Calculated change in volume per atom and distance to the site's neighbours of point defects in crystals that contain oxygen

Below are 14 point defects in crystals that contain oxygen. For each one, UPET calculations at the PET-MAD-S 1.6+D3(BJ) level give the change in volume per atom and distance to the site's neighbours shown.

```
crystal    crystal structure                                                             defect  change in volume (%)  mean distance to neighbours (Å)
RbLuSO                   R3m                                          I-doped, cell of 28 atoms                 3.233                           3.0104
YAlO3                   Imma                                         La-doped, cell of 40 atoms                 0.966                           2.4307
TaNbO5                    Pm                                                              5% Cl                 0.698                           2.4295
SnO2                  rutile                     6.25% F, +3% biaxial strain in the (001) plane                 0.746                           2.2362
Li2AlGaO4             C222_1                                         Cd-doped, cell of 32 atoms                 3.813                           2.1951
ZrGeO4                Pmn2_1                                         Bi-doped, cell of 24 atoms                 2.211                           2.1718
CdO                 wurtzite  Y-doped, −1% biaxial strain in the (0001) plane, cell of 36 atoms                -1.244                           2.1629
Ba2TiSnO6              Fm-3m                                         In-doped, cell of 40 atoms                 0.994                           2.1449
Ba2HfPbO6              Fm-3m                                         Sb-doped, cell of 40 atoms                -1.582                           2.0287
SnSiO4                  Cmmm                     6.25% F, +1% biaxial strain in the (001) plane                 1.390                           1.9810
Ta2O5                   Pmmn                                                           12.5% Sb                -0.220                           1.9787
Li2NbBiO6                R-3                                         Ti-doped, cell of 40 atoms                -0.345                           1.9555
AlInO3                   R3m                                                           14.3% Ge                -2.365                           1.9410
MgH2SeO5                C2/c                                          S-doped, cell of 36 atoms                -2.062                           1.4788
```

The change in volume per atom ranges from -2.365 % for AlInO3 with 14.3% Ge up to 3.813 % for Cd-doped Li2AlGaO4. In general, a larger distance to the site's neighbours goes with a larger change in volume per atom in this table. Compare TaNbO5 with 5% Cl and SnSiO4 with 6.25% F: the distance to the site's neighbours is 2.4295 Å for TaNbO5 with 5% Cl and 1.9810 Å for SnSiO4 with 6.25% F, while the change in volume per atom is 0.698 % and 1.390 %. So TaNbO5 with 5% Cl has the larger distance to the site's neighbours but a smaller change in volume per atom. Bi-doped ZrGeO4 (2.1718 Å) and Y-doped CdO (2.1629 Å) hardly differ in distance to the site's neighbours. Their change in volume per atom values, 2.211 % and -1.244 %, differ clearly.